Calculated values of surface energy and mean nearest-neighbour distance are given below for 19 films that contain tin. All calculations used MACE-MPA-0 and were run in MACE.

```
crystal,crystal structure,film,surface energy (J/m²),mean nearest-neighbour distance (Å)
CoSn(10-10),P6/mmm,15.1 Å,1.41,2.57
SnO2(100),P4_2/mnm,9.5 Å,1.15,2.06
SrSnO3(001),Pnma,8.6 Å,1.11,2.14
SiGeSn2O8(100),Cmm2,9.6 Å,1.00,1.87
HfSnO4(100),Cmmm,10.2 Å,0.95,2.05
CaSnO3(0001),R-3,20.3 Å,0.88,2.13
ZnSnO3(001),C2/m,15.3 Å,0.84,1.99
NiIrSn4(101),P4/mmm,10.9 Å,0.64,2.70
CuSn(10-10),NiAs type,14.2 Å,0.63,2.62
CuAg2Sn(100),Pmn2_1,4.6 Å,0.58,2.77
PtSn2(111),fluorite,7.4 Å,0.51,2.82
MgSnCS(11-20),R3m,3.8 Å,0.44,2.17
CdSnP2(11-20),R3m,4.2 Å,0.41,2.52
Sr2SnBiP2(110),P4mm,12.6 Å,0.36,2.71
SnPb2SeS2(11-20),P3m1,6.4 Å,0.35,2.69
SnPbTeSe(100),P4/nmm,8.8 Å,0.18,2.92
Sn3Te2(010),P2_1/m,4.0 Å,0.14,2.95
SnPb4S5(010),Immm,11.6 Å,0.10,2.69
Cs2SnCl6(111),Fm-3m,12.4 Å,0.07,2.75
```

Broadly, mean nearest-neighbour distance and surface energy move in opposite directions: where the mean nearest-neighbour distance is larger, the surface energy is usually lower. Compare CoSn(10-10) with ZnSnO3(001): mean nearest-neighbour distance 2.57 Å against 1.99 Å, surface energy 1.41 J/m² against 0.84 J/m². Here the larger mean nearest-neighbour distance comes with a higher surface energy, contrary to the tendency. NiIrSn4(101) and SnPb4S5(010) are almost level on mean nearest-neighbour distance, at 2.70 Å and 2.69 Å, yet the surface energy is 0.64 J/m² for the one and 0.10 J/m² for the other. At the top of the range for mean nearest-neighbour distance is Sn3Te2(010), with 2.95 Å. At the bottom is SiGeSn2O8(100), with 1.87 Å.